Using VASP 6.6.1 with LDA, we calculated the ionisation energy and electron affinity of 14 films that contain carbon. The table summarizes the values. Before these calculations, the structures were relaxed with PBE.

| crystal | crystal structure | film | ionisation energy (eV) | electron affinity (eV) |
|---|---|---|---|---|
| Na4ZrCO6(100) | C2 | 4.7 Å | 4.45 | 1.915 |
| KCaCO3F(11-20) | P-6m2 | 7.7 Å | 6.01 | 2.240 |
| HfSiC2(11-20) | R3m | 9.9 Å | 4.02 | 3.296 |
| KYC4(010) | C2/m | 9.7 Å | 5.74 | 3.430 |
| SiC(110) | zinc blende | 12.4 Å, H-capped | 5.21 | 3.453 |
| LiBC(11-20) | P6_3/mmc | 5.5 Å | 4.45 | 3.680 |
| Al2CS(11-20) | P3m1 | 6.9 Å | 5.13 | 3.680 |
| TiSi3C4(11-20) | P3m1 | 6.3 Å | 5.18 | 4.143 |
| GePb3C2(11-20) | P3m1 | 8.0 Å | 4.49 | 4.399 |
| Si5Ge3C2(100) | I-4m2 | 3.6 Å | 4.67 | 4.562 |
| Si2GeC(100) | Pmn2_1 | 8.6 Å | 4.97 | 4.606 |
| In2CS(11-20) | R3m | 11.5 Å | 5.05 | 4.786 |
| CO2(100) | P4_12_12 | 6.1 Å | 9.68 | 4.821 |
| Si3GeC2(100) | C2 | 15.2 Å | 4.95 | 4.936 |

The electron affinity does not follow the ionisation energy in any clear way across this set.